Table of densities of states near the Fermi level for crystals that contain lanthanum

Calculations with WC in FLEUR MaX-R8.1 gave the densities of states near the Fermi level of 13 crystals that contain lanthanum, which are listed in the table. All crystal structures came from an earlier relaxation with r2SCAN. Unlike the other columns, the mean atomic mass came directly from the formula of each crystal.

| crystal | DOS within 0.2 eV of the Fermi level (states/eV per atom) | mean atomic mass (u) |
|---|---|---|
| LaPd2As2 (I4/mmm) | 0.336 | 100 |
| LaAg (CsCl type) | 1.084 | 123 |
| LaRh2Ge2 (I4/mmm) | 0.553 | 98 |
| La2BiO2 (I4/mmm) | 0.161 | 104 |
| LaSi2 (I4_1/amd) | 0.475 | 65 |
| LaFeO3 (cubic perovskite) | 0.493 | 49 |
| LaAlGe (I4_1md) | 0.233 | 80 |
| Ca7La (P-6m2) | 1.577 | 52 |
| LaAl2As2 (P-3m1) | 0.610 | 69 |
| LaCuO3 (cubic perovskite) | 0.228 | 50 |
| La2CuO4 (I4/mmm) | 0.146 | 58 |
| La2SbO2 (I4/mmm) | 0.177 | 86 |
| LaAuO3 (cubic perovskite) | 0.158 | 77 |

No clear connection between the density of states near the Fermi level and the mean atomic mass appeared in these data. Ca7La came out with the highest density of states near the Fermi level (1.577 states/eV per atom), while La2CuO4 had the lowest (0.146 states/eV per atom). The mean density of states near the Fermi level was 0.227 states/eV per atom for the 6 crystals that contain oxygen and 0.695 states/eV per atom for the rest.